## Calculated values of mean nearest-neighbour distance and work function for films that contain lanthanum

The table below gives the mean nearest-neighbour distance and work function for 17 films that contain lanthanum. All values were obtained from PBEsol calculations carried out in VASP 6.6.1.

```
crystal           crystal structure                     film  mean nearest-neighbour distance (Å)  work function (eV)
La2MnGa3Ge3(111)                  –  10 Å, Ge at the surface                                 2.67               3.948
LaTiSi2(100)                 Pmn2_1                    9.3 Å                                 2.59               3.243
LaC2(001)                    I4/mmm                   16.3 Å                                 1.72               4.199
La3Mg2Ag3(111)                    –  12 Å, Ag at the surface                                 3.01               3.545
LaAu2(110)                        –   8 Å, Au at the surface                                 2.84               3.477
Ba3SrLa(100)                      –  11 Å, La at the surface                                 3.93               2.635
LaCu2Si2(100)                I4/mmm                    6.2 Å                                 2.51               3.924
La2Bi(100)                   I4/mmm                    6.9 Å                                 3.31               2.882
La2Sb(100)                   I4/mmm                    4.6 Å                                 3.18               2.755
LaAgSb2(100)                 P4/nmm                    6.6 Å                                 2.94               4.137
La2ZnAu3(110)                     –   8 Å, Zn at the surface                                 2.78               3.271
LaHg2(11-20)                 P6/mmm                    7.5 Å                                 3.06               3.827
LaMg2Ag4Pb(110)                   –  10 Å, Pb at the surface                                 2.96               3.785
LaMg3(110)                    Fm-3m                    5.3 Å                                 3.20               3.402
LaAl3Cu(100)                   I4mm                   10.6 Å                                 2.59               3.956
LaNiBi(110)            half-Heusler                    7.0 Å                                 2.72               3.449
SrCaLa2(11-20)                    –   8 Å, Ca at the surface                                 3.50               2.852
```

A larger mean nearest-neighbour distance is, for most of the crystals, accompanied by a smaller work function. Comparing LaHg2(11-20) and LaTiSi2(100) shows a deviation from this behaviour, since LaHg2(11-20) combines a larger mean nearest-neighbour distance (3.06 Å against 2.59 Å) with a work function that is larger (3.827 eV against 3.243 eV). A similar inversion also appears for La3Mg2Ag3(111) relative to La2ZnAu3(110): its mean nearest-neighbour distance is larger (3.01 Å against 2.78 Å), while its work function of 3.545 eV is larger than the value of 3.271 eV obtained for La2ZnAu3(110). Of all entries, the work function is largest for LaC2(001), at 4.199 eV, and smallest for Ba3SrLa(100), at 2.635 eV. The mean nearest-neighbour distance of La2Sb(100) (3.18 Å) is close to that of LaMg3(110) (3.20 Å), while the work function of La2Sb(100) (2.755 eV) departs clearly from that of LaMg3(110) (3.402 eV).